# Results for films with (100) faces: ionisation energy, electron affinity and band gap

Listed are 10 films with (100) faces with their ionisation energy, electron affinity and band gap, each calculated with LDA in VASP 6.6.1.

```
crystal,crystal structure,film,ionisation energy (eV),electron affinity (eV),band gap (eV)
ScInN2(100),C2/m,13.6 Å,4.421,2.847,1.574
Li2Bi2Se3S(100),Imm2,8.4 Å,5.022,4.365,0.657
Bi2Se3(100),Pnma,17.5 Å,5.426,4.575,0.851
Zn3SeS2(100),Imm2,5.7 Å,6.006,3.978,2.028
Li2HfO3(100),C2/m,4.7 Å,6.107,2.045,4.062
Al2O3(100),C2/m,17.0 Å,7.074,2.611,4.463
SiGeO4(100),Pmn2_1,4.1 Å,7.506,7.039,0.467
TiO2(100),C2/m,17.3 Å,7.817,5.032,2.785
RbGaF4(100),I-4m2,3.7 Å,7.994,3.486,4.508
ZnHgF4(100),Cmmm,14.0 Å,8.136,6.818,1.318
```

On the whole, the electron affinity falls as the band gap rises, though not in every case. An exception is TiO2(100): its band gap is larger than that of ScInN2(100) (2.785 eV against 1.574 eV), yet its electron affinity is larger (5.032 eV against 2.847 eV). The electron affinity of SiGeO4(100), 7.039 eV, is the largest in the table, and that of Li2HfO3(100), 2.045 eV, is the smallest.